This table lists the minimum optical phonon frequency and density of 6 crystals of space group Pnma that contain fluorine. All values were calculated with PBEsol in the unnamed plane-wave code.

```json
[
  {"crystal": "GeF2", "min. optical phonon at Γ (cm⁻¹)": -90.6, "density (g/cm³)": 4.014},
  {"crystal": "PbF2", "min. optical phonon at Γ (cm⁻¹)": 22.7, "density (g/cm³)": 8.581},
  {"crystal": "BaF2", "min. optical phonon at Γ (cm⁻¹)": 38.2, "density (g/cm³)": 5.561},
  {"crystal": "SrF2", "min. optical phonon at Γ (cm⁻¹)": 55.0, "density (g/cm³)": 4.802},
  {"crystal": "CaF2", "min. optical phonon at Γ (cm⁻¹)": 84.7, "density (g/cm³)": 3.545},
  {"crystal": "NaMgF3", "min. optical phonon at Γ (cm⁻¹)": 89.8, "density (g/cm³)": 3.063}
]
```

In this set, PbF2 has the highest density: 8.581 g/cm³. NaMgF3 lies at the other end, with 3.063 g/cm³. A rough rule holds in this set. A higher minimum optical phonon frequency tends to come with a lower density. Treat it as a tendency only. The trend does not hold for every pair. Compare BaF2 with GeF2. The minimum optical phonon frequency of BaF2 is 38.2 cm⁻¹, that of GeF2 is -90.6 cm⁻¹. But the density of BaF2 is higher, at 5.561 g/cm³ against 4.014 g/cm³. In the series CaF2 3.545 g/cm³, SrF2 4.802 g/cm³, BaF2 5.561 g/cm³, one element moves down its group. With each step the density gets larger. Read the minus signs in this table with care. Each negative phonon frequency marks an imaginary frequency. So the structure, in this form, is not stable.